For 15 point defects in crystals that contain selenium, we calculated maximum gap near the Fermi level and defect formation energy with PBEsol as implemented in VASP, and the results are collected below.

| crystal | crystal structure | defect | max. gap near the Fermi level (eV) | defect formation energy (eV) |
|---|---|---|---|---|
| Cd4SeS3 | P3m1 | Se-on-S antisite (site 2 of 3), cell of 32 atoms | 0.7 | 0.2 |
| ZnCdHgSe3 | Imm2 | Cd vacancy, cell of 29 atoms | 0.3 | 2.9 |
| Cd6TeSe5 | R3 | Se vacancy (site 3 of 3), cell of 23 atoms | 1.0 | 2.7 |
| Zn2SeS | P3m1 | Se vacancy (site 2 of 3), cell of 35 atoms | 1.4 | 3.3 |
| Zn2TeSe | R3m | Te vacancy, +0.5% biaxial strain in the (0001) plane, cell of 27 atoms | 1.1 | 2.7 |
| AlHSe2 | Pnma | H vacancy, cell of 31 atoms | 2.0 | 0.9 |
| In2CdSe4 | P-42m | Se vacancy, cell of 27 atoms | 1.2 | 2.0 |
| Zn6Se5S | P3m1 | Se vacancy (site 2 of 5), cell of 35 atoms | 1.4 | 3.5 |
| Ca4Te3Se | Pm-3m | Ca vacancy (next to 6 Te), cell of 31 atoms | 1.5 | 5.4 |
| CsYCdSe3 | Cmcm | Se vacancy (4-fold site), cell of 35 atoms | 1.7 | 2.4 |
| AlGa5Se3S3 | – | Se-on-Ga antisite (next to 1 Al, 2 S and 1 Se), sheet, cell of 36 atoms | 1.5 | 2.0 |
| Zn4TeSe2S | P-42m | Se-on-S antisite, cell of 32 atoms | 1.0 | 0.2 |
| WTeSe | – | Se-on-Te antisite, sheet, cell of 36 atoms | 1.3 | -0.8 |
| Cd3TeSe2 | P3m1 | Cd vacancy (site 6 of 6), cell of 35 atoms | 0.3 | 3.1 |
| Zn2Cd2SeS3 | P3m1 | Cd-on-Zn antisite (next to 4 S), cell of 32 atoms | 1.1 | 0.2 |

Knowing the maximum gap near the Fermi level of a crystal here tells you little about its defect formation energy. The 7 crystals that contain cadmium have a mean maximum gap near the Fermi level of 0.9 eV, and the others one of 1.4 eV.

A note on conventions: the defects are neutral, and atoms are exchanged with the pure elements.